Crystals of three elements: minimum direct gaps

The minimum direct gaps shown for these 10 crystals of three elements come from PW91 calculations run in VASP. The geometries used here had been relaxed with PBEsol. Mean atomic masses come from the chemical formulas, not from the calculations.

\begin{tabular}{lrr}
\hline
crystal & minimum direct gap (eV) & mean atomic mass (u) \\
\hline
ZnCd3Se4 (P3m1) & 0.68 & 89.8 \\
ZrTiO4 (Pmma) & 2.19 & 33.8 \\
ZnHF (half-Heusler) & 2.11 & 28.5 \\
TaAsO4 (Cmmm) & 1.08 & 53.3 \\
HgSO4 (Pmn2\_1) & 1.99 & 49.4 \\
Ti2N2O (Cmc2\_1) & 2.19 & 27.9 \\
Si2CO6 (C222) & 6.19 & 18.2 \\
Hf3TiO8 (Amm2) & 2.87 & 59.3 \\
LiTaO3 (Cmcm) & 3.80 & 47.2 \\
AlGa4Sb5 (R3m) & 0.20 & 91.5 \\
\hline
\end{tabular}

The minimum direct gap ranges from 0.20 eV for AlGa4Sb5 to 6.19 eV for Si2CO6. As a rule, the minimum direct gap is smaller where the mean atomic mass is higher, with some exceptions. Compared with ZnHF, Hf3TiO8 has the higher mean atomic mass (59.3 u against 28.5 u) and still the larger minimum direct gap (2.87 eV against 2.11 eV). The 7 crystals that contain oxygen have a mean minimum direct gap of 2.90 eV. The others average 1.00 eV.